Computed values of volume per atom and minimum direct gap for crystals with the rock-salt structure

Calculations with revPBE in Quantum ESPRESSO 7.5 yield the volume per atom and minimum direct gap of 6 crystals with the rock-salt structure, which the table collects. Mean atomic masses are given by the formula of each crystal and are not calculated results.

| crystal | volume per atom (Å³) | mean atomic mass (u) | minimum direct gap (eV) |
|---|---|---|---|
| SrTe | 39.097 | 107.61 | 2.60 |
| SrSe | 32.151 | 83.30 | 2.88 |
| SrS | 28.541 | 59.84 | 3.14 |
| CaSe | 27.243 | 59.52 | 3.09 |
| GaN | 9.866 | 41.87 | 2.29 |
| CaO | 14.395 | 28.04 | 4.13 |

On the whole, a higher mean atomic mass goes with a larger volume per atom. Compare GaN and CaO: the first has the higher mean atomic mass, 41.87 u against 28.04 u, but its volume per atom is smaller, 9.866 Å³ against 14.395 Å³. With 39.097 Å³, SrTe has the largest volume per atom of all, while the volume per atom of GaN, 9.866 Å³, is the smallest in the table.